# Crystals that contain barium, calculated minimum direct gaps

Using GPAW 26.7.0 with PBE0@PBE, we computed the minimum direct gaps of 7 crystals that contain barium. The table gives the values. The crystal structures had been relaxed with PBEsol before these calculations. We did not compute the mean atomic mass. It was obtained from the chemical formula.

```
crystal,mean atomic mass (u),minimum direct gap (eV)
Ba3B2P4 (P2_12_12_1),61.95,2.9
BaTe (rock salt),132.47,3.3
BaNaZrBiO6 (F-43m),55.65,3.8
BaCa2S3 (P-3m1),52.28,4.3
Ba2ZrSnO6 (Fm-3m),58.06,6.9
BaSO4 (F-43m),38.90,7.0
BaSrLi2F6 (P4/mmm),35.28,9.8
```

BaSrLi2F6 came out with the largest minimum direct gap, 9.8 eV, while Ba3B2P4 had the smallest minimum direct gap, 2.9 eV. On the whole, the mean atomic mass tended to be lower where the minimum direct gap was larger. An exception to this was found in BaTe compared with Ba3B2P4: 3.3 eV against 2.9 eV for the minimum direct gap, which is larger for BaTe, but 132.47 u against 61.95 u for the mean atomic mass, which is higher for BaTe.